Table of Young's modulus and volume per atom for crystals that contain yttrium

Calculations with r2SCAN in the unnamed code supplied the Young's modulus and volume per atom of the 10 crystals that contain yttrium shown in the table.

| crystal | structure | Young's modulus (GPa) | volume per atom (Å³) |
|---|---|---|---|
| YGa3N4 | Pm-3m | 295.9 | 11.11 |
| Y3InN4 | Pm-3m | 285.3 | 14.25 |
| Gd3YSc4O12 | Pm | 228.1 | 12.45 |
| YAgSi | P-62m | 147.4 | 19.99 |
| YAgGe | P-62m | 140.5 | 20.66 |
| YNiBi | half-Heusler | 135.7 | 22.36 |
| YPtBi | half-Heusler | 118.6 | 25.10 |
| Y3AlN4 | Pm | 114.8 | 15.67 |
| Y4InCu3 | Im-3m | 99.5 | 22.58 |
| ThY | P4/mmm | 74.2 | 32.44 |

Among the crystals listed, ThY has the largest volume per atom, at 32.44 Å³, and YGa3N4 the smallest volume per atom, at 11.11 Å³. Crystals with a larger volume per atom generally have a lower Young's modulus.

YAgGe has a larger volume per atom than Y3AlN4 (20.66 Å³ against 15.67 Å³), yet its Young's modulus is higher, at 140.5 GPa against 114.8 GPa. The mean volume per atom is 13.68 Å³ for the 3 crystals that contain nitrogen and 22.23 Å³ for all other crystals in the table.